### The minimum direct gaps of crystals that contain aluminium

The values in the table were not taken from experiment but calculated with LDA in SIESTA: they gave the minimum direct gaps of 9 crystals that contain aluminium. Before these calculations, the crystal structures had been relaxed with PBEsol. Unlike the other columns, the mean atomic mass was not calculated but taken from the chemical formula.

```
crystal	structure	mean atomic mass (u)	minimum direct gap (eV)
AlB3N4	P3m1	14.4	4.913
AlBO3	R-3c	17.2	5.821
ScAlO3	R32	24.0	4.405
ScAlN2	P3m1	25.0	3.220
Y3Al4GaO12	R3	31.8	3.641
Al7As2P3N2	Imm2	32.8	0.331
AlGa3O6	R3	33.2	3.439
ScAlInN3	P3m1	38.1	2.146
AlB2SbP2	I-4m2	38.7	0.203
```

Of all entries, AlBO3 had the largest minimum direct gap (5.821 eV) and AlB2SbP2 the smallest minimum direct gap (0.203 eV). When the crystals were compared by mean atomic mass and by minimum direct gap, a higher mean atomic mass was mostly matched by a smaller minimum direct gap. One exception was AlBO3. Its mean atomic mass of 17.2 u was higher than the 14.4 u of AlB3N4, but its minimum direct gap of 5.821 eV was larger than the 4.913 eV of AlB3N4.